Calculated values of substitution energy, density of states near the Fermi level, change in volume per atom and distance to the site's neighbours follow for 12 cadmium-doped crystals. Method: PBEsol. Program: unnamed code.

| crystal | crystal structure | defect | substitution energy (eV) | DOS within 0.4 eV of the Fermi level (states/eV per atom) | change in volume (%) | mean distance to neighbours (Å) |
|---|---|---|---|---|---|---|
| MoB4 | Immm | Cd-doped, cell of 25 atoms | 4.09 | 0.16 | 6.637 | 2.27 |
| NbN | WC type | Cd-doped, cell of 36 atoms | 5.11 | 0.23 | 0.897 | 2.37 |
| PdPtSi2 | P2_1/m | Cd-doped, −3% biaxial strain in the (010) plane, cell of 32 atoms | 2.99 | 0.26 | 1.399 | 2.70 |
| Pd5GeSn | P4/mmm | Cd-doped, cell of 28 atoms | 0.92 | 0.27 | -0.074 | 2.83 |
| ZnAl4Ni | I422 | Cd-doped, cell of 24 atoms | 1.23 | 0.38 | 2.704 | 2.63 |
| AlPt2 | Pnma | Cd-doped, cell of 24 atoms | 2.24 | 0.39 | 1.673 | 2.76 |
| ThAl2Au2 | P4/nmm | Cd-doped, cell of 30 atoms | 1.60 | 0.40 | 0.797 | 2.64 |
| InRh | CsCl type | Cd-doped, cell of 32 atoms | 0.19 | 0.47 | -0.189 | 2.79 |
| InPd3 | I4/mmm | Cd-doped, cell of 32 atoms | 0.78 | 0.63 | -0.129 | 2.81 |
| LaAlNi4 | P-6m2 | Cd-doped, cell of 36 atoms | 1.46 | 0.69 | 1.193 | 2.53 |
| LaAg2 | Imma | Cd-doped, cell of 24 atoms | -0.12 | 0.79 | 0.581 | 3.14 |
| Ba3LaAs2 | Immm | Cd-doped, cell of 30 atoms | 2.79 | 0.90 | 2.149 | 3.51 |

On the whole, the distance to the site's neighbours is larger where the density of states near the Fermi level is higher. One exception: Cd-doped LaAlNi4 has a higher density of states near the Fermi level than Cd-doped Pd5GeSn, 0.69 states/eV per atom against 0.27 states/eV per atom, but a smaller distance to the site's neighbours, 2.53 Å against 2.83 Å.

Mean density of states near the Fermi level: 0.79 states/eV per atom for the 3 crystals that contain lanthanum, 0.35 states/eV per atom for the rest. Cd-doped Ba3LaAs2 has the highest density of states near the Fermi level in the table, at 0.90 states/eV per atom, and Cd-doped MoB4 the lowest, at 0.16 states/eV per atom. Only neutral defects are considered. Atoms added or removed are exchanged with the pure elements.